## Crystals of four elements: shear modulus, transverse speed of sound and volume per atom

This table covers 7 crystals of four elements. Its columns give the shear modulus, transverse speed of sound and volume per atom. The numbers come from MACE-MPA-0 calculations run in MACE.

| crystal | structure | shear modulus (GPa) | transverse speed of sound (km/s) | volume per atom (Å³) |
|---|---|---|---|---|
| Ti2Nb2CN3 | I4/mmm | 150 | 4.7 | 10.3 |
| Sc2TaNbO8 | Pnc2 | 95 | 4.1 | 11.9 |
| ZrHf2NbO8 | R3m | 95 | 3.4 | 10.9 |
| ScPb2AsO6 | P4/mmm | 66 | 2.9 | 13.1 |
| Na4IrRuO6 | C2 | 45 | 2.8 | 11.8 |
| Sc3Zr3FeTe2 | Amm2 | 37 | 2.4 | 21.5 |
| GaIn3SbP3 | Amm2 | 27 | 2.4 | 27.2 |

The shear modulus is highest for Ti2Nb2CN3. Its value is 150 GPa. The shear modulus is lowest for GaIn3SbP3. Its value is 27 GPa. Now compare the shear modulus with the transverse speed of sound. Crystals with a higher shear modulus mostly have a higher transverse speed of sound as well. This is a tendency, not a strict rule. Some crystals contain niobium. There are 3 of them. On average, their shear modulus is 113 GPa. For the others, the average is 44 GPa.